**Mean nearest-neighbour distance, minimum direct gap and density of crystals that contain silicon**

The mean nearest-neighbour distance, minimum direct gap and density listed here for 7 crystals that contain silicon are calculated values (r2SCAN, VASP).

```
crystal,structure,mean nearest-neighbour distance (Å),minimum direct gap (eV),density (g/cm³)
TiSi,zinc blende,2.5094,0.37,2.592
Cu2HgSiS4,Pmn2_1,2.2318,0.74,5.225
Si7Ge,R3m,2.3584,1.65,2.739
Si3GeC4,P3m1,1.8936,3.73,3.969
SiGeO4,P2/c,1.7837,4.20,5.432
Si5GeN8,Cc,1.7343,4.91,3.594
HfSi3O8,P3m1,1.6326,5.05,2.757
```

The largest mean nearest-neighbour distance belongs to TiSi, at 2.5094 Å, and the smallest mean nearest-neighbour distance to HfSi3O8, at 1.6326 Å. A larger mean nearest-neighbour distance generally goes with a smaller minimum direct gap here, though not in every case. The tendency fails for Si7Ge compared with Cu2HgSiS4. Its mean nearest-neighbour distance is larger (2.3584 Å against 2.2318 Å), but its minimum direct gap is larger (1.65 eV against 0.74 eV).